Crystals that contain arsenic, calculated minimum direct gaps

For 9 crystals that contain arsenic, the minimum direct gaps given below were calculated with PBEsol+D3, using PySCF. These calculations used structures relaxed in advance with PBEsol. Unlike the other columns, the mean atomic mass is obtained directly from the formula and not from the calculations.

| crystal | structure | minimum direct gap (eV) | mean atomic mass (u) |
|---|---|---|---|
| In4AsP3 | Amm2 | 0.231 | 78.39 |
| Al2GaAs2P | P3m1 | 1.349 | 50.75 |
| Al3As2P | Cmc2_1 | 1.917 | 43.63 |
| K4AgAuSbAs | Cm | 1.127 | 82.24 |
| AlBSbAs | R3m | 1.252 | 58.62 |
| GaAlAs2 | P-4m2 | 0.964 | 61.64 |
| Al6AsP5 | P3m1 | 2.122 | 32.64 |
| AlBBiAs | R3m | 0.519 | 80.42 |
| Al4SbAs3 | Pmm2 | 0.769 | 56.81 |

The minimum direct gap tends to fall as the mean atomic mass rises across the table. Although K4AgAuSbAs has a higher mean atomic mass than In4AsP3 (82.24 u and 78.39 u), its minimum direct gap of 1.127 eV is larger than the 0.231 eV of In4AsP3. Of the crystals listed, Al6AsP5 has the largest minimum direct gap (2.122 eV) and In4AsP3 the smallest (0.231 eV).